**Mean nearest-neighbour distance, effective electron mass and density of crystals that contain copper**

Calculated values of mean nearest-neighbour distance, effective electron mass and density for 7 crystals that contain copper follow. Method: PBEsol, program: VASP.

| crystal | structure | mean nearest-neighbour distance (Å) | electron mass (mₑ) | density (g/cm³) |
|---|---|---|---|---|
| AlCuCl4 | P-42c | 2.181 | 0.40 | 2.672 |
| CuCl | wurtzite | 2.274 | 0.21 | 4.431 |
| Cu2Se | Pn-3m | 2.229 | 0.34 | 5.015 |
| YGaCu2O4 | Imm2 | 1.889 | 0.66 | 5.569 |
| LiCu7O4 | P2/m | 1.820 | 1.96 | 5.699 |
| AlGaCu2O4 | Imm2 | 1.873 | 0.55 | 5.721 |
| Cu7AuO4 | P2/m | 1.850 | 1.76 | 7.412 |

Crystals with a larger mean nearest-neighbour distance mostly have a smaller effective electron mass. Counterexample: YGaCu2O4, mean nearest-neighbour distance 1.889 Å, effective electron mass 0.66 mₑ, against AlGaCu2O4, mean nearest-neighbour distance 1.873 Å, effective electron mass 0.55 mₑ. The mean nearest-neighbour distance is larger for YGaCu2O4, the effective electron mass larger. Of all entries, CuCl reaches the largest mean nearest-neighbour distance (2.274 Å), while LiCu7O4 has the smallest (1.820 Å).